**Calculated volume per atom, density and density of states near the Fermi level of crystals that contain silicon**

The volume per atom, density and density of states near the Fermi level of 9 crystals that contain silicon were computed with r2SCAN in VASP. The table collects the results. The column for mean atomic mass is derived from the formula alone.

```
crystal     structure  volume per atom (Å³)  mean atomic mass (u)  density (g/cm³)  DOS within 0.2 eV of the Fermi level (states/eV per atom)
Pt2SiGe          Pmma                15.301                122.72            13.32                                                      0.169
Pt3WSi4            Pm                15.048                110.18            12.16                                                      0.399
TaPtSi2        P4/mmm                14.527                108.05            12.35                                                      0.496
Hf2TiIrSi4         Pm                15.591                 88.68             9.44                                                      0.415
TaVSi2           Pmmm                14.233                 72.02             8.40                                                      0.541
WMoSi4         P4/mmm                13.403                 65.36             8.10                                                      0.071
Cr6InSi          Pm-3                12.479                 56.86             7.57                                                      0.609
YAl2Si2         P-3m1                19.987                 39.81             3.31                                                      0.306
Si3GeC2          P3m1                13.054                 30.15             3.84                                                      0.158
```

Cr6InSi has the highest density of states near the Fermi level, at 0.609 states/eV per atom, and WMoSi4 the lowest, at 0.071 states/eV per atom. The density shows no clear trend with the density of states near the Fermi level.